The values in this table are formation energy and shear modulus for 6 crystals of space group Fm-3m, calculated in UPET 0.3.1 at the PET-OMat-S level.

```json
[
  {"crystal": "Cu6Br3N", "formation energy (eV/atom)": 0.2033, "shear modulus (GPa)": 5.72},
  {"crystal": "GaRu3", "formation energy (eV/atom)": 0.1387, "shear modulus (GPa)": 56.46},
  {"crystal": "VMo3", "formation energy (eV/atom)": -0.0948, "shear modulus (GPa)": 92.31},
  {"crystal": "Mn6GaInC2", "formation energy (eV/atom)": -0.1050, "shear modulus (GPa)": 67.30},
  {"crystal": "K2MgZnH6", "formation energy (eV/atom)": -0.1653, "shear modulus (GPa)": 30.28},
  {"crystal": "Li3Bi", "formation energy (eV/atom)": -0.5290, "shear modulus (GPa)": 19.58}
]
```

Cu6Br3N has the highest formation energy, at 0.2033 eV/atom, while Li3Bi has the lowest, at -0.5290 eV/atom. The shear modulus does not say much about the formation energy here. The two do not follow any clear pattern.